### Calculated band gaps for crystals that contain oxygen

Here are band gaps for 17 crystals that contain oxygen. None of these are measured. They were calculated with PW91 in Elk 10.4.9. The atomic positions and cells were first relaxed with PBE. The mean atomic mass is not a calculated result. It follows from the formula.

```
crystal         structure  mean atomic mass (u)  band gap (eV)
ReO3            ReO3 type                 58.55           0.00
OsO3            ReO3 type                 59.56           0.00
MoO3            ReO3 type                 35.99           0.00
WO3             ReO3 type                 57.96           0.63
ZnO             rock salt                 40.69           0.76
MgZnO2             P4/mmm                 30.42           1.49
PbTiO3   cubic perovskite                 60.61           1.65
BaTiO3   cubic perovskite                 46.64           1.75
BaTiO3               P4mm                 46.64           1.81
SrTiO3   cubic perovskite                 36.70           1.81
TiO2               rutile                 26.62           1.83
RbTaO3               P4mm                 62.88           2.13
RbTaO3               Amm2                 62.88           2.44
BaZrO3   cubic perovskite                 55.31           3.16
ZrHfO4             P4/mmm                 55.62           3.29
MgO             rock salt                 20.15           4.55
SiO2               rutile                 20.03           5.05
```

Knowing the mean atomic mass of a crystal here does not help to guess its band gap.